The table below lists the ionisation energy and electron affinity of 8 films that contain mercury. All values were calculated with r2SCAN in GPAW.

| crystal | crystal structure | film | ionisation energy (eV) | electron affinity (eV) |
|---|---|---|---|---|
| KHgAs(11-20) | P6_3/mmc | 9.0 Å | 3.99 | 2.9 |
| HgP4(010) | P2_1/c | 7.8 Å | 5.09 | 4.4 |
| Cu2HgI4(101) | I-42m | 16.2 Å | 5.37 | 4.2 |
| ZnHgSe2(11-20) | R3m | 6.2 Å | 5.77 | 4.2 |
| Cd2HgS3(11-20) | P3m1 | 8.3 Å | 6.09 | 4.4 |
| ZnHg2Te3(010) | Imm2 | 6.9 Å | 5.21 | 3.9 |
| KHgS(001) | C2/m | 21.3 Å | 3.17 | 1.8 |
| CsYHgSe3(110) | Cmcm | 4.1 Å | 5.06 | 2.8 |

There is a tendency here: a larger electron affinity usually goes along with a higher ionisation energy. The trend is not followed by HgP4(010) and Cu2HgI4(101). The electron affinity of HgP4(010) is larger (4.4 eV, against 4.2 eV for Cu2HgI4(101)), while the ionisation energy of HgP4(010), at 5.09 eV, is lower than the 5.37 eV of Cu2HgI4(101).